**Table of isotopically pure lattice thermal conductivity at 300 K, density and mean nearest-neighbour distance for crystals of space group I-4**

The table covers 8 crystals of space group I-4. Their isotopically pure lattice thermal conductivity at 300 K, density and mean nearest-neighbour distance were not measured but calculated, using PET-OMAD-S as implemented in UPET. No calculation was needed for the mean atomic mass, which followed from the formula.

```
crystal     mean atomic mass (u)  lattice thermal conductivity at 300 K, single isotopes (W/(m K))  density (g/cm³)  mean nearest-neighbour distance (Å)
ZnAg2GeTe4                   108                                                              1.47             6.02                                 2.66
ZnCu2GeS4                     49                                                              9.72             4.49                                 2.27
LiGeBO4                       22                                                             17.61             3.65                                 1.59
BPSe4                         60                                                              4.84             4.47                                 2.08
LiSiBO4                       16                                                             21.53             2.75                                 1.57
BAsO4                         25                                                             44.37             3.56                                 1.51
Al2GaInN4                     37                                                             51.11             5.17                                 1.94
Cu2ZnSnS4                     55                                                             10.12             4.70                                 2.30
```

Where the isotopically pure lattice thermal conductivity at 300 K was higher, the mean nearest-neighbour distance was mostly smaller. Al2GaInN4 and LiSiBO4 did not fit this. The isotopically pure lattice thermal conductivity at 300 K of Al2GaInN4 was higher (51.11 W/(m K) against 21.53 W/(m K)), but its mean nearest-neighbour distance, 1.94 Å, was larger than the 1.57 Å of LiSiBO4. Of all entries, Al2GaInN4 had the highest isotopically pure lattice thermal conductivity at 300 K, at 51.11 W/(m K), and ZnAg2GeTe4 the lowest, at 1.47 W/(m K). Of the crystals in the table, 3 contain zinc. Their mean isotopically pure lattice thermal conductivity at 300 K was 7.10 W/(m K), against 27.89 W/(m K) for the others. These calculations did not show whether all of these crystals can be made, and some of them exist only on paper.